Here you find 13 crystals of space group I-4m2 with their elastic constant C13, transverse speed of sound and bulk modulus, all calculated with PET-OMat-S using UPET.

| crystal | C13 (GPa) | transverse speed of sound (km/s) | bulk modulus (GPa) |
|---|---|---|---|
| B3PN2 | 155.07 | 7.920 | 255.02 |
| HfPtRuSi2 | 123.17 | 2.727 | 197.40 |
| Si6SnC7 | 115.07 | 6.370 | 191.66 |
| TaSi2BiO8 | 126.31 | 3.307 | 187.62 |
| Si6PbC7 | 111.22 | 5.616 | 185.19 |
| Mg4CdO5 | 94.94 | 3.379 | 108.82 |
| GaB2SbAs2 | 57.03 | 3.378 | 88.05 |
| In2BP3 | 60.25 | 2.922 | 79.05 |
| GaIn2P3 | 47.08 | 2.832 | 62.87 |
| Ga3SbAs2 | 37.94 | 2.540 | 53.11 |
| In3As2P | 39.21 | 2.328 | 51.33 |
| MgHg4Se5 | 35.89 | 1.486 | 41.58 |
| Ga2InSb3 | 30.64 | 2.054 | 40.02 |

No crystal in the table has a bulk modulus above that of B3PN2 (255.02 GPa) or below that of Ga2InSb3 (40.02 GPa). On the whole, bulk modulus rises with elastic constant C13 in this table, though not in every case. Compare TaSi2BiO8 with HfPtRuSi2: with elastic constant C13 values of 126.31 GPa and 123.17 GPa, the elastic constant C13 of TaSi2BiO8 is higher. Its bulk modulus, however, is lower, at 187.62 GPa against 197.40 GPa. A mean bulk modulus of 190.47 GPa holds for the 4 crystals that contain silicon, and one of 86.65 GPa for all others.